Calculated density and basal-plane product of resistivity and mean free path across crystals of space group I4/mmm that contain silver

The values of density and basal-plane product of resistivity and mean free path in the table come from PBEsol calculations in VASP on 8 crystals of space group I4/mmm that contain silver.

| crystal | density (g/cm³) | basal-plane product of resistivity and mean free path (×10⁻¹⁶ Ω m²) |
|---|---|---|
| Hf2Ag | 12.976 | 19.37 |
| YAg2B2C | 7.019 | 13.66 |
| Zr3Ag | 7.726 | 11.71 |
| Ag3Pd | 11.139 | 10.29 |
| Ta2AgRu | 14.811 | 8.36 |
| NiAg2 | 10.494 | 7.68 |
| AgPd3 | 11.814 | 7.29 |
| Al3Ag | 4.767 | 6.53 |

Of all entries, Ta2AgRu has the highest density, at 14.811 g/cm³, and Al3Ag has the lowest, at 4.767 g/cm³. Across the table, the density gives no clear guide to the basal-plane product of resistivity and mean free path.